### Change in volume per atom and maximum gap near the Fermi level of point defects in crystals that contain sulfur

The table lists the change in volume per atom and maximum gap near the Fermi level of 8 point defects in crystals that contain sulfur, calculated with HSE06 in the unnamed plane-wave code.

```
crystal     crystal structure                      defect  change in volume (%)  max. gap near the Fermi level (eV)
In5AgSe4S4              P-42m  Al-doped, cell of 28 atoms                -1.757                                 1.2
CdS                  wurtzite  Hg-doped, cell of 36 atoms                 0.104                                 2.1
Mg2CdSeS2              Cmc2_1  Be-doped, cell of 36 atoms                -2.415                                 3.4
AgGaS2                  I-42d                    6.25% In                 0.835                                 2.2
ZnS                  wurtzite                      25% Te                10.592                                 1.2
SnS2                    Fd-3m   I-doped, cell of 48 atoms                 1.335                                 2.0
HgS               zinc blende                    6.25% Pb                 2.427                                 0.8
CdHg2Se2S              Cmc2_1  Cl-doped, cell of 36 atoms                 2.235                                 0.5
```

Of all crystals listed, ZnS with 25% Te has the largest change in volume per atom (10.592 %), while Be-doped Mg2CdSeS2 has the smallest change in volume per atom (-2.415 %). In most cases, the crystals with the larger change in volume per atom have the smaller maximum gap near the Fermi level. AgGaS2 with 6.25% In and Al-doped In5AgSe4S4 run against this tendency. AgGaS2 with 6.25% In has the larger change in volume per atom of the two (0.835 % against -1.757 %), yet its maximum gap near the Fermi level is larger (2.2 eV against 1.2 eV). The mean change in volume per atom is -0.646 % among the 3 crystals that contain selenium and 3.059 % among the others.